**Computed minimum direct gaps across crystals of three elements**

For 8 crystals of three elements, the minimum direct gaps were calculated with HSE06, using VASP 6.6.1, and the results are collected in the table. Lattice and atomic positions were taken from an earlier relaxation carried out with PBE+D3(BJ). No calculation enters the mean atomic mass, which follows from the composition given by each formula.

| crystal | mean atomic mass (u) | minimum direct gap (eV) |
|---|---|---|
| Cu2WS4 (I-42m) | 62.74 | 2.57 |
| Mo2SeS3 (Pmm2) | 61.18 | 1.70 |
| VOF3 (Pnc2) | 24.79 | 3.52 |
| TiSnS4 (P-3m1) | 49.14 | 1.36 |
| Mg2AsBr (P3m1) | 50.86 | 0.28 |
| Mg2AsCl (R3m) | 39.75 | 0.68 |
| Mo2SeS3 (Pmn2_1) | 61.18 | 1.70 |
| MoTeS (P6_3mc) | 85.20 | 1.85 |

The largest minimum direct gap in this set belongs to VOF3 (3.52 eV) and the smallest to Mg2AsBr (0.28 eV). In these data the mean atomic mass does not follow the minimum direct gap in any evident way.